### Tabulated Debye temperature, Young's modulus, longitudinal speed of sound and formation energy for crystals that contain ruthenium

The Debye temperature, Young's modulus, longitudinal speed of sound and formation energy of 18 crystals that contain ruthenium were calculated with MACE-MPA-0 by means of MACE. The values are reported in the table below.

| crystal | elastic Debye temperature (K) | Young's modulus (GPa) | longitudinal speed of sound (km/s) | formation energy (eV/atom) |
|---|---|---|---|---|
| Ba2HfRuO6 (Fm-3m) | 457.32 | 217.78 | 6.045 | -2.7162 |
| Ba2NbRuO6 (Fm-3m) | 433.08 | 173.53 | 6.014 | -2.5049 |
| AlRuBi2O6 (R3) | 311.07 | 107.03 | 4.286 | -1.6080 |
| Al6Pt5Ru (C2/m) | 309.78 | 163.40 | 4.748 | -0.9387 |
| Hf2RuC (P6_3/mmc) | 321.86 | 192.48 | 4.522 | -0.6375 |
| Hf3Ru3BiAs2 (P3) | 281.38 | 161.67 | 4.491 | -0.5404 |
| TaAlCoRu (P4mm) | 410.62 | 252.66 | 5.671 | -0.5205 |
| TiTaNbRu3 (P4mm) | 322.52 | 174.06 | 5.097 | -0.4432 |
| Al3NiCuRu3 (Amm2) | 485.37 | 243.53 | 6.202 | -0.4301 |
| AlCoRuGe (P4mm) | 481.09 | 251.90 | 6.361 | -0.4122 |
| TiTaNb2Ru4 (Amm2) | 356.68 | 206.88 | 5.441 | -0.3844 |
| AlRhRu (P3m1) | 462.39 | 267.28 | 6.365 | -0.3324 |
| Al2CuRu3 (P4/mmm) | 489.21 | 273.04 | 6.336 | -0.2787 |
| Cr4FeRu3N2 (I4/mmm) | 560.35 | 323.81 | 6.711 | -0.1109 |
| Nb3Co3Ru5Mo (Pmm2) | 374.46 | 203.65 | 5.648 | -0.0656 |
| TaRuW (Amm2) | 291.94 | 211.95 | 4.785 | -0.0511 |
| CuRu5 (P-6m2) | 495.34 | 374.82 | 6.422 | 0.1001 |
| Co2NiRu (P-6m2) | 486.55 | 279.04 | 6.071 | 0.1289 |

Among the crystals listed, Co2NiRu has the highest formation energy, at 0.1289 eV/atom, whereas the lowest formation energy, -2.7162 eV/atom, belongs to Ba2HfRuO6. The Young's modulus tends to be higher where the formation energy is higher. Comparison of Nb3Co3Ru5Mo with TaAlCoRu shows a departure from this pattern. The formation energy of Nb3Co3Ru5Mo is higher (-0.0656 eV/atom compared with -0.5205 eV/atom), whereas its Young's modulus is lower (203.65 GPa compared with 252.66 GPa). A mean formation energy of -2.2764 eV/atom is obtained for the 3 crystals that contain oxygen, as compared with -0.3278 eV/atom for the others.